**The ionisation energy, electron affinity and minimum direct gap of films with (11-20) faces**

For this comparison I took 11 films with (11-20) faces and calculated their ionisation energy, electron affinity and minimum direct gap with WC, using SIESTA. I used crystal structures that had already been relaxed with r2SCAN.

\begin{tabular}{lrrrrr}
\hline
crystal & crystal structure & film & ionisation energy (eV) & electron affinity (eV) & minimum direct gap (eV) \\
\hline
LiTaO3(11-20) & R3c & 7.8 Å & 6.9 & 3.83 & 3.08 \\
AlInO3(11-20) & R3c & 7.7 Å & 6.6 & 4.76 & 1.79 \\
MgZn4Te5(11-20) & R3m & 4.3 Å & 5.5 & 3.20 & 2.32 \\
Zn5Te4Se(11-20) & R3m & 8.5 Å & 5.4 & 3.40 & 1.95 \\
GeSn4Te4Se(11-20) & R3m & 4.3 Å & 4.7 & 3.74 & 0.95 \\
Ge3Sn(11-20) & P3m1 & 8.3 Å, H-capped & 4.6 & 3.32 & 1.23 \\
SnPb2Te2Se(11-20) & P-3m1 & 8.9 Å & 4.5 & 3.74 & 0.90 \\
TiSiC2(11-20) & P3m1 & 9.7 Å & 4.0 & 3.05 & 0.97 \\
BaS(11-20) & NiAs type & 6.6 Å & 3.4 & 2.02 & 1.43 \\
SrCuAs(11-20) & P6\_3/mmc & 6.3 Å & 3.4 & 3.21 & 0.18 \\
K4HgP2(11-20) & R-3m & 14.0 Å & 2.1 & 1.48 & 0.60 \\
\hline
\end{tabular}

- The minimum direct gaps range from 0.18 eV for SrCuAs(11-20) up to 3.08 eV for LiTaO3(11-20).
- I see a general tendency for the ionisation energy to be higher when the minimum direct gap is larger. It is a tendency, not a law.
- The tendency does not hold for BaS(11-20) compared with GeSn4Te4Se(11-20). Although the minimum direct gap of BaS(11-20) is larger (1.43 eV against 0.95 eV), its ionisation energy, 3.4 eV, is lower than the 4.7 eV of GeSn4Te4Se(11-20).